This table records the minimum direct gaps calculated for 14 crystals that contain scandium. VASP was used with mBJ throughout. The geometries used here came from an earlier relaxation with PBEsol. Unlike the other columns, the mean atomic mass followed directly from the chemical formula.

| crystal | structure | mean atomic mass (u) | minimum direct gap (eV) |
|---|---|---|---|
| ScAgSe2 | R3m | 77.7 | 2.126 |
| ScAgPt3O8 | R3m | 66.6 | 1.645 |
| ScNbPb2O6 | Pmm2 | 64.8 | 2.808 |
| ScAgS2 | R3m | 54.2 | 2.591 |
| ScInSeO2 | P2/m | 54.1 | 0.616 |
| YScTa2O8 | P2 | 52.0 | 5.364 |
| ScInN2 | R-3m | 46.9 | 3.694 |
| ScAgO2 | R3m | 46.2 | 3.402 |
| LuMgScO4 | I4mm | 44.0 | 4.304 |
| Sc2GaInO6 | P-6m2 | 37.0 | 4.523 |
| YScGa2O6 | R3 | 36.9 | 5.677 |
| YScO3 | R3c | 36.4 | 5.880 |
| YSc3GaN5 | Cm | 36.4 | 2.149 |
| Sc3Zn2AlO8 | R-3m | 30.0 | 5.226 |

Crystals with a higher mean atomic mass mostly had a smaller minimum direct gap. One counterexample was YScTa2O8, whose mean atomic mass of 52.0 u was higher than that of YSc3GaN5, at 36.4 u. Its minimum direct gap, 5.364 eV, was nevertheless larger than the 2.149 eV found for YSc3GaN5. A pair with nearly equal mean atomic mass was YScGa2O6, at 36.9 u, and YSc3GaN5, at 36.4 u. The minimum direct gap was 5.677 eV for the first and 2.149 eV for the second. The minimum direct gap decreased at every step down the group in the series ScAgO2 3.402 eV, ScAgS2 2.591 eV, ScAgSe2 2.126 eV.